### Computed density, minimum direct gap and lattice parameter a, crystals of space group P-4m2 that contain sulfur

For 12 crystals of space group P-4m2 that contain sulfur, the table gives the density, minimum direct gap and lattice parameter a as calculated with r2SCAN in GPAW 26.7.0.

```
crystal  density (g/cm³)  minimum direct gap (eV)   a (Å)
CdSnS2             4.176                     1.11  4.2841
ZnSnS2             4.045                     1.35  3.9764
Cd2SeS             5.169                     1.21  4.2428
Zn2SeS             4.787                     2.19  3.9007
InAgS2             4.848                     0.63  4.0178
Mg2SeS             2.712                     3.47  4.1068
ZnBeS2             3.405                     3.63  3.6104
ZnPbS2             5.316                     1.92  4.0490
CdHgS2             6.067                     0.65  4.1842
Pb2SeS             5.769                     1.09  4.7644
AgGaS2             4.644                     1.07  3.7473
CsKMgS2            2.833                     2.73  4.6784
```

At the top of the range for minimum direct gap stands ZnBeS2 with 3.63 eV. At the bottom stands InAgS2 with 0.63 eV. Crystals with a higher density mostly have a smaller minimum direct gap. The tendency does not hold for ZnPbS2 and AgGaS2. With 5.316 g/cm³ against 4.644 g/cm³, ZnPbS2 has the higher density, yet its minimum direct gap (1.92 eV) is larger than that of AgGaS2 (1.07 eV). Compare Zn2SeS and InAgS2: almost equal in density (4.787 g/cm³, 4.848 g/cm³), they part clearly in minimum direct gap (2.19 eV, 0.63 eV).